The table below holds 10 crystals that contain tin. Its columns give the elastic constant C44, elastic constant C12 and longitudinal speed of sound. The values come from calculations with PET-MAD-S 1.6 in UPET 0.3.1. The column for mean atomic mass comes from the chemical formula alone.

| crystal | structure | C44 (GPa) | mean atomic mass (u) | C12 (GPa) | longitudinal speed of sound (km/s) |
|---|---|---|---|---|---|
| Si7Sn | I-42m | 59.70 | 39.41 | 55.66 | 6.9 |
| Si2SnC | P31m | 60.41 | 46.72 | 64.00 | 6.7 |
| HfGe2SnO8 | I-4 | 57.99 | 47.54 | 186.36 | 6.5 |
| Si5Sn | P3m1 | 39.24 | 43.19 | 45.93 | 6.5 |
| Mg2GeSnP4 | I-4 | 41.20 | 45.48 | 47.78 | 5.6 |
| Be2SiSnSb4 | I-4 | 44.20 | 81.48 | 39.58 | 4.5 |
| BeHgSn2As4 | I-4 | 42.30 | 93.34 | 45.56 | 4.1 |
| K4SnS4 | P-43m | 9.15 | 44.82 | 9.79 | 3.8 |
| Ag3Pd3Sn2 | R3m | 20.80 | 110.04 | 94.77 | 3.7 |
| Ge2SnTe2Se | P3m1 | 29.78 | 99.69 | 16.19 | 3.1 |

A higher longitudinal speed of sound usually means a higher elastic constant C44 in this table. The link is a tendency, not an exact one. One exception is Si5Sn against Be2SiSnSb4. Si5Sn has the higher longitudinal speed of sound (6.5 km/s against 4.5 km/s). Yet its elastic constant C44 is lower: 39.24 GPa against 44.20 GPa. The mean elastic constant C44 is 50.89 GPa for the 4 crystals that contain silicon. It is 33.54 GPa for the others.